**Computed volume per atom and bulk modulus for a set of crystals that contain rubidium**

With SevenNet 0.13.0, the volume per atom and bulk modulus were computed at the SevenNet-l3i5 level for 16 crystals that contain rubidium, which are collected in the following table.

\begin{tabular}{lrrr}
\hline
crystal & structure & volume per atom (Å³) & bulk modulus (GPa) \\
\hline
RbIn6Ni4 & P-6m2 & 20.2 & 60.7 \\
RbAlSiO4 & P6\_3 & 15.7 & 61.7 \\
RbLaSn2O6 & P4/mmm & 14.0 & 144.5 \\
Rb3KHg2O4 & Amm2 & 25.4 & 21.7 \\
Cs2Rb3KBr6 & Cmmm & 38.4 & 14.1 \\
Rb2NaCrF6 & Fm-3m & 15.8 & 37.8 \\
RbKIn2B2P4H2O18 & P1 & 12.8 & 52.7 \\
Rb6AlTlO6 & Cm & 22.2 & 31.6 \\
RbO3 & I4/mcm & 20.0 & 13.8 \\
CsRbHfCl6 & F-43m & 33.1 & 9.7 \\
RbSrFe4As4 & C2/m & 19.4 & 61.4 \\
RbPbBr3 & cubic perovskite & 42.9 & 18.9 \\
Rb3Ta2NbO9 & P-3m1 & 13.6 & 178.9 \\
Rb2Cd8AsP5 & P2/m & 26.6 & 30.0 \\
Rb2CrAgF6 & Fm-3m & 17.1 & 41.8 \\
RbPbI3 & cubic perovskite & 51.4 & 21.6 \\
\hline
\end{tabular}

A tendency is seen for the volume per atom to be smaller where the bulk modulus is higher. One deviation is found for Rb2Cd8AsP5 and RbO3. The bulk modulus is 30.0 GPa for Rb2Cd8AsP5 and 13.8 GPa for RbO3, while the volume per atom is 26.6 Å³ and 20.0 Å³, so the volume per atom of Rb2Cd8AsP5 is larger despite its higher bulk modulus. A further exception is found for RbIn6Ni4 and Rb2NaCrF6: the bulk modulus of RbIn6Ni4 is higher (60.7 GPa against 37.8 GPa), yet its volume per atom is larger (20.2 Å³ against 15.8 Å³). A similar bulk modulus does not imply a similar volume per atom, as seen for Rb3KHg2O4 (21.7 GPa, 25.4 Å³) and RbPbI3 (21.6 GPa, 51.4 Å³).